We calculated density and volume per atom for 18 crystals that contain oxygen. The method was MACE-MPA-0 and the program was MACE. The results are collected in the table below. The mean atomic mass follows from the formula alone. No calculation of the crystal is needed for it. Calculations of this kind do not show whether all of these crystals can be made. Some of them exist only on paper.

```
crystal,structure,density (g/cm³),volume per atom (Å³),mean atomic mass (u)
Hf4C3O,R-3m,12.839,12.38,95.75
LuTaO4,C2/c,9.684,12.00,69.99
Cd2SO,P3m1,5.320,21.29,68.22
LuYO3,R32,7.270,14.25,62.37
HfSnO4,I4_1/a,8.591,11.64,60.20
SiSn6O8,F-43m,5.056,19.01,57.89
Sr2ZrHfO6,P2_1/c,6.359,14.13,54.09
Sr2RuSnO6,P4/mmm,6.134,13.29,49.10
AlGaIn2O4,P312,6.265,12.93,48.79
Sc2TiPbO6,Pmn2_1,5.926,12.36,44.10
SrAlInO4,R3m,5.024,13.86,41.92
Na2GeTeO6,R3,4.529,12.55,34.22
Mg3SnO4,C2/m,4.552,11.66,31.95
NaGaO2,Pna2_1,3.763,13.76,31.18
Na2GaCoO4,P-3m1,4.697,10.55,29.83
MgSc2O4,R3m,3.394,12.45,25.46
CaLi2SiO4,I-42m,2.827,10.72,18.25
Li8SiO6,P6_3cm,2.120,9.38,11.97
```

Hf4C3O has the highest density in the table, 12.839 g/cm³. At the other end, Li8SiO6 has the lowest density, 2.120 g/cm³. For most crystals here, the density and the mean atomic mass change in the same direction. A higher density usually comes with a higher mean atomic mass. Sr2ZrHfO6 and Cd2SO go against this tendency. Sr2ZrHfO6 has the higher density of the two (6.359 g/cm³ and 5.320 g/cm³), but its mean atomic mass of 54.09 u is lower than that of Cd2SO, which is 68.22 u. The atoms of Cd2SO are heavier than those of Sr2ZrHfO6, yet Cd2SO is the less dense of the two. The reason is that they take up more room, 21.29 Å³ per atom against 14.13 Å³. Density is the mean atomic mass divided by the volume per atom, so the extra room more than makes up for the heavier atoms. The same kind of exception appears for AlGaIn2O4 and SiSn6O8. Although AlGaIn2O4 has the higher density of the two (6.265 g/cm³ against 5.056 g/cm³), its mean atomic mass of 48.79 u is lower than that of SiSn6O8, which is 57.89 u. Why is SiSn6O8 less dense than AlGaIn2O4 when its atoms are heavier? Its atoms take up more room, with 19.01 Å³ against 12.93 Å³. Density equals mean atomic mass divided by volume per atom, and here the volume wins. The 3 crystals that contain hafnium have a mean density of 9.263 g/cm³. For the rest, the mean is 5.104 g/cm³.